## Effective electron mass, effective hole mass and minimum direct gap of crystals that contain tin

Here we collect 13 crystals that contain tin. For each, the effective electron mass, effective hole mass and minimum direct gap were calculated with PBEsol, using VASP 6.6.1.

| crystal | structure | electron mass (mₑ) | hole mass (mₑ) | minimum direct gap (eV) |
|---|---|---|---|---|
| CsTlSn2Cl6 | P4/mmm | 0.1 | 0.1 | 0.548 |
| CdHgSn2Te4 | Cm | 0.2 | 0.2 | 0.638 |
| Mg2SnS3 | P-3m1 | 0.4 | 0.4 | 1.352 |
| SiGeSn2O6 | R3 | 0.9 | 0.5 | 3.025 |
| HfPdSn | half-Heusler | 0.5 | 0.5 | 1.276 |
| Na2CdSnSe4 | I-42m | 0.2 | 0.6 | 1.474 |
| MgZnSn2O4 | Pm | 0.4 | 0.6 | 1.615 |
| Si2GeSn3N8 | Cm | 0.3 | 0.7 | 1.130 |
| MgSc2SnO6 | P-6m2 | 0.6 | 1.2 | 1.309 |
| Ge3SnO8 | Cmmm | 0.2 | 1.3 | 1.149 |
| Mg2SnO4 | Pbam | 0.3 | 1.6 | 2.894 |
| TiSiSn2O8 | P-1 | 1.3 | 1.6 | 1.995 |
| HfGeSn2O8 | Pmmm | 0.2 | 1.7 | 1.230 |

There is a general tendency for the effective electron mass to be larger in crystals whose minimum direct gap is larger. Compare Mg2SnO4 with MgSc2SnO6. Although the minimum direct gap of Mg2SnO4 (2.894 eV) is larger than that of MgSc2SnO6 (1.309 eV), the effective electron mass of Mg2SnO4 (0.3 mₑ) is smaller than that of MgSc2SnO6 (0.6 mₑ).